Crystals that contain germanium: Fermi velocity and density of states near the Fermi level

This file covers 7 crystals that contain germanium. Their Fermi velocity and density of states near the Fermi level are results of calculations with LDA in GPAW 26.7.0, not measured values. Structural relaxation was carried out separately, with r2SCAN+rVV10, before the properties were computed. Mean atomic masses are included for reference. They follow from the formula of each crystal.

```
crystal  structure  mean Fermi velocity (×10⁵ m/s)  DOS within 0.2 eV of the Fermi level (states/eV per atom)  mean atomic mass (u)
Ge2PbC        P3m1                             6.9                                                        0.5                  91.1
CdGeSe2       P4mm                             4.4                                                        0.3                  85.7
GeTe          Cmcm                             4.6                                                        0.3                 100.1
ZnGeSe2       P4mm                             5.6                                                        0.2                  74.0
GePbC2         R3m                             4.9                                                        0.4                  76.0
SiGe2C        P3m1                             7.5                                                        0.3                  46.3
Ge2SnC        P3m1                             7.4                                                        0.4                  69.0
```

Crystals with a higher mean atomic mass tend to have a lower Fermi velocity, although the relation is not strict. The tendency does not hold for Ge2PbC and GePbC2. Although the mean atomic mass of Ge2PbC is higher (91.1 u compared with 76.0 u), its Fermi velocity, 6.9 ×10⁵ m/s, is higher than that of GePbC2, 4.9 ×10⁵ m/s. The Fermi velocity ranges from 4.4 ×10⁵ m/s for CdGeSe2 to 7.5 ×10⁵ m/s for SiGe2C.